**Results for hafnium vacancies: maximum shift of a host atom, outward shift of the neighbours and defect formation energy**

Below are maximum shift of a host atom, outward shift of the neighbours and defect formation energy for 10 hafnium vacancies. These are calculated values, obtained with LDA in VASP.

```
crystal	crystal structure	defect	max. shift of a host atom (Å)	mean outward shift of neighbours (Å)	defect formation energy (eV)
HfTiSi2	Pmc2_1	Hf vacancy (site 1 of 2), cell of 31 atoms	0.125	-0.083	3.9
ZrHfTa2Si4	Pmm2	Hf vacancy, cell of 31 atoms	0.205	-0.066	2.7
Hf3Cu4Ge2	P-62m	Hf vacancy, cell of 26 atoms	0.348	-0.033	3.1
Hf2Si	I4/mcm	Hf vacancy, cell of 23 atoms	0.156	-0.002	3.4
HfTiC2	R-3m	Hf vacancy, cell of 27 atoms	0.069	0.067	9.4
Hf3TiC4	R-3m	Hf vacancy (site 1 of 2), cell of 31 atoms	0.080	0.074	10.0
HfSeS	–	Hf vacancy, sheet, cell of 35 atoms	0.264	0.104	7.8
HfO2	P4_2/mnm	Hf vacancy, cell of 23 atoms	0.164	0.148	6.8
HfSnO4	P2_1/m	Hf vacancy, cell of 23 atoms	0.262	0.154	17.8
Hf2TiNbO8	Pmmm	Hf vacancy (site 1 of 2), cell of 35 atoms	0.236	0.180	9.2
```

The Hf vacancy in Hf2TiNbO8 has the largest outward shift of the neighbours in the table, at 0.180 Å. The Hf vacancy in HfTiSi2 has the smallest, at −0.083 Å. Where the outward shift of the neighbours is larger, the defect formation energy is mostly higher too. Compare the Hf vacancy in HfO2 with the Hf vacancy in HfTiC2. The outward shift of the neighbours is 0.148 Å for the Hf vacancy in HfO2 and 0.067 Å for the Hf vacancy in HfTiC2. The defect formation energy is 6.8 eV for the Hf vacancy in HfO2 and 9.4 eV for the Hf vacancy in HfTiC2, so the Hf vacancy in HfO2 has the lower defect formation energy despite its larger outward shift of the neighbours.